We calculated the elastic constant C33 and elastic constant C12 of 10 crystals of space group P-6m2 that contain carbon with MACE-MPA-0, using MACE, and the results are collected in the following table. Unlike the other columns, the mean atomic mass is determined by the formula alone and is not a result of the calculations.

```json
[
  {"crystal": "Ge3C", "C33 (GPa)": 132.7, "mean atomic mass (u)": 57, "C12 (GPa)": 29},
  {"crystal": "Ca3TaAs2C", "C33 (GPa)": 95.4, "mean atomic mass (u)": 66, "C12 (GPa)": 70},
  {"crystal": "Ti4AlCdC2", "C33 (GPa)": 205.7, "mean atomic mass (u)": 44, "C12 (GPa)": 94},
  {"crystal": "V4ZnPbC2", "C33 (GPa)": 226.5, "mean atomic mass (u)": 63, "C12 (GPa)": 109},
  {"crystal": "SiC", "C33 (GPa)": 417.9, "mean atomic mass (u)": 20, "C12 (GPa)": 116},
  {"crystal": "TaAlMoC", "C33 (GPa)": 233.3, "mean atomic mass (u)": 79, "C12 (GPa)": 137},
  {"crystal": "HfTiWC", "C33 (GPa)": 287.7, "mean atomic mass (u)": 106, "C12 (GPa)": 184},
  {"crystal": "Nb2WCN2", "C33 (GPa)": 567.4, "mean atomic mass (u)": 68, "C12 (GPa)": 206},
  {"crystal": "Nb4VC2N3", "C33 (GPa)": 664.5, "mean atomic mass (u)": 49, "C12 (GPa)": 246},
  {"crystal": "ZrW4C5", "C33 (GPa)": 729.7, "mean atomic mass (u)": 89, "C12 (GPa)": 259}
]
```

For most of the crystals, a higher elastic constant C33 goes together with a higher elastic constant C12. Not all crystals follow this pattern. The elastic constant C33 is higher for Ge3C (132.7 GPa) than for Ca3TaAs2C (95.4 GPa), whereas the elastic constant C12 of Ge3C (29 GPa) is lower than that of Ca3TaAs2C (70 GPa).